### Table of electron affinity, ionisation energy and minimum direct gap, films that contain silicon

This table holds calculated electron affinity, ionisation energy and minimum direct gap for 15 films that contain silicon. The method was HSE06@PBE, and the program was GPAW. The crystal structures were relaxed beforehand with r2SCAN.

| crystal | crystal structure | film | electron affinity (eV) | ionisation energy (eV) | minimum direct gap (eV) |
|---|---|---|---|---|---|
| MgSiO3(0001) | R-3 | 4.6 Å | 1.1 | 5.74 | 4.80 |
| Li2SiO3(110) | Cmc2_1 | 4.7 Å | 1.5 | 6.91 | 5.44 |
| Y2Si2O7(010) | P2_1/c | 10.8 Å | 1.9 | 7.70 | 5.84 |
| HfSiC2(11-20) | P3m1 | 6.7 Å | 2.2 | 4.13 | 1.95 |
| NaLiSiH6(110) | F-43m | 10.0 Å | 2.6 | 5.48 | 2.88 |
| ZrSiO4(110) | I4_1/amd | 9.4 Å | 2.7 | 9.06 | 6.39 |
| Si3Ge2Sn(11-20) | P3m1 | 6.0 Å, H-capped | 3.0 | 5.09 | 2.10 |
| Si5Sn(11-20) | P3m1 | 8.0 Å, H-capped | 3.2 | 5.04 | 1.79 |
| Si3Sn(100) | Pmn2_1 | 10.1 Å, H-capped | 3.4 | 4.94 | 1.57 |
| LaTaSiGeO8(100) | I-4m2 | 6.9 Å | 3.4 | 8.24 | 4.89 |
| Si3Ge2(001) | C2/m | 16.1 Å, H-capped | 3.5 | 4.97 | 1.64 |
| SiSn(0001) | P-6m2 | 20.9 Å, H-capped | 3.8 | 4.55 | 0.74 |
| Si3N4(0001) | P6_3/m | 4.4 Å | 4.0 | 6.73 | 2.86 |
| ZnSiP2(110) | I-42d | 9.5 Å | 4.4 | 6.07 | 1.88 |
| Si2SnN4(010) | P2_1/m | 7.6 Å | 5.3 | 6.41 | 1.13 |

A larger minimum direct gap usually goes with a smaller electron affinity in this table. The trend fails for LaTaSiGeO8(100) against HfSiC2(11-20). Minimum direct gap: 4.89 eV and 1.95 eV. Electron affinity: 3.4 eV and 2.2 eV. The electron affinity of LaTaSiGeO8(100) is larger despite the larger minimum direct gap.